Band gaps of crystals of space group Cc

Here we turn to 20 crystals of space group Cc. Their band gaps, as calculated with HSE06@PBE in GPAW, are listed in the table that follows. The starting point for these calculations was a set of structures already relaxed with PBEsol. The mean atomic mass in the table is not a result of the calculations but follows directly from the formula.

```
crystal,band gap (eV),mean atomic mass (u)
GaAgTeSe,1.118,96
Cd3TeSeS,1.289,96
In2Se3,1.719,93
Cd2PbS3,2.568,88
Al2GaSb3,1.512,81
GaAgSeS,1.607,72
RbZnH2I3O,3.892,69
Ga3As2P,1.777,65
Hf2SiN4,3.539,63
SiSe2,2.808,62
LiAsSe2,0.736,60
HfSiN2O,5.001,50
Ga3P2N,1.976,48
HfSi2N4,3.183,42
Zn3AlGaN4,2.054,39
AlGa2N3,3.830,35
SiS2,3.795,31
SiGeN2O,5.401,29
ZnP2O6,6.876,25
Si5GeN8,5.648,23
```

The band gap is largest for ZnP2O6, where it reaches 6.876 eV, and smallest for LiAsSe2, where it comes to 0.736 eV. We can see a general tendency here: where the mean atomic mass is higher, the band gap is mostly smaller. Cd2PbS3 is one case that doesn't fit. Its mean atomic mass of 88 u is higher than the 60 u of LiAsSe2. Its band gap of 2.568 eV is larger than the 0.736 eV of LiAsSe2.